# Point defects in crystals that contain nitrogen: maximum atomic spin moment and maximum gap near the Fermi level

The table below lists the maximum atomic spin moment and maximum gap near the Fermi level of 12 point defects in crystals that contain nitrogen, calculated with HSE06+D3(BJ) in VASP. The crystal structures used in these calculations had previously been relaxed with PBEsol.

```
crystal	crystal structure	defect	max. spin moment of an atom (μB)	max. gap near the Fermi level (eV)
Si3N4	P6_3/m	Si vacancy, cell of 27 atoms	0.777	4.15
Si3Ge3N8	Pm	Si vacancy (site 1 of 3), cell of 27 atoms	0.700	1.82
GaInN2	P3m1	In vacancy (site 1 of 2), cell of 31 atoms	0.507	0.68
Si5GeN8	R-3m	C-doped, cell of 28 atoms	0.355	1.61
Ge2SnN4	Imma	6.25% C	0.308	0.94
Ge3N4	Fd-3m	C-doped, cell of 28 atoms	0.304	1.63
MgSiN2	Pna2_1	Ag-doped, cell of 32 atoms	0.296	3.50
AlBN2	Pmc2_1	25% Hg	0.266	2.79
AlN	wurtzite	Ge-doped, −0.5% biaxial strain in the (0001) plane, cell of 36 atoms	0.211	4.16
Al2PN	Cm	5.56% Zn	0.146	2.25
SiGe5N8	F-43m	Ga-doped, cell of 28 atoms	0.116	2.79
GaIn3N4	P3m1	N vacancy (site 3 of 4), cell of 31 atoms	0.095	1.22
```

The maximum gap near the Fermi level does not appear to follow the maximum atomic spin moment in any consistent way across this set of crystals. Of the crystals in the table, Ge-doped AlN has the largest maximum gap near the Fermi level (4.16 eV) and the In vacancy in GaInN2 the smallest (0.68 eV).